The table lists the calculated surface energy and mean nearest-neighbour distance of 14 films that contain oxygen. All values were obtained with rigid-ion Morse in LAMMPS 22 Jul 2025.

```
crystal         crystal structure    film  surface energy (J/m²)  mean nearest-neighbour distance (Å)
MgSiO3(001)                  C2/m  11.0 Å                  1.597                                 1.67
TiO2(001)                I4_1/amd   4.9 Å                  1.304                                 1.92
SiGeO4(100)               P-42_1m   8.6 Å                  1.864                                 1.70
TiSiO4(010)                  Cmmm   6.4 Å                  1.531                                 1.77
TiGeO4(100)                  Imm2   5.6 Å                  0.303                                 1.72
Li2O(111)            antifluorite  21.4 Å                  0.650                                 2.00
MgO(110)                rock salt  17.9 Å                  2.017                                 2.09
Sc2Si2O7(110)                C2/m  10.1 Å                  1.154                                 1.69
ZrO2(100)                    C2/m  12.6 Å                  1.476                                 2.04
MnO(001)                rock salt  11.1 Å                  0.964                                 2.22
ZnGeO3(11-20)                 R-3   7.5 Å                  1.865                                 1.84
ScAl3O6(10-10)              P-3m1   8.2 Å                  1.924                                 1.84
CaAl2O4(010)               P2_1/m   7.5 Å                  1.599                                 1.91
SnO2(100)                I4_1/amd   4.0 Å                  1.701                                 1.98
```

Ordering the crystals by mean nearest-neighbour distance gives no recognisable order in the surface energy. The mean nearest-neighbour distance of SiGeO4(100), 1.70 Å, is close to that of TiGeO4(100), 1.72 Å. Their surface energies differ clearly: 1.864 J/m² against 0.303 J/m².